# Results for molybdenum interstitials: defect formation energy and maximum shift of a host atom

For 6 molybdenum interstitials, defect formation energy and maximum shift of a host atom were calculated with PBE+D3(BJ) in GPAW. The table sums up what came out.

\begin{tabular}{lrrrr}
\hline
crystal & crystal structure & defect & defect formation energy (eV) & max. shift of a host atom (Å) \\
\hline
WMoS4 & P-6m2 & Mo interstitial, cell of 25 atoms & 2.317 & 0.962 \\
TaReMo2S8 & Pmm2 & Mo interstitial, cell of 25 atoms & 2.154 & 0.975 \\
Mo4Se7S & Pm & Mo interstitial, cell of 25 atoms & 2.509 & 0.994 \\
Mo2Se3S & P3m1 & Mo interstitial, cell of 25 atoms & 2.954 & 1.027 \\
MoSe2 & P6\_3/mmc & Mo interstitial, cell of 25 atoms & 4.917 & 1.032 \\
MoSeS & P3m1 & Mo interstitial, cell of 37 atoms & 3.021 & 1.504 \\
\hline
\end{tabular}

The Mo interstitial in MoSe2 comes out on top for defect formation energy with 4.917 eV, while the Mo interstitial in TaReMo2S8 sits at the bottom with 2.154 eV. In most cases a higher defect formation energy goes along with a larger maximum shift of a host atom. The Mo interstitial in WMoS4 goes against this: its defect formation energy is higher than that of the Mo interstitial in TaReMo2S8 (2.317 eV against 2.154 eV), yet its maximum shift of a host atom is smaller (0.962 Å against 0.975 Å).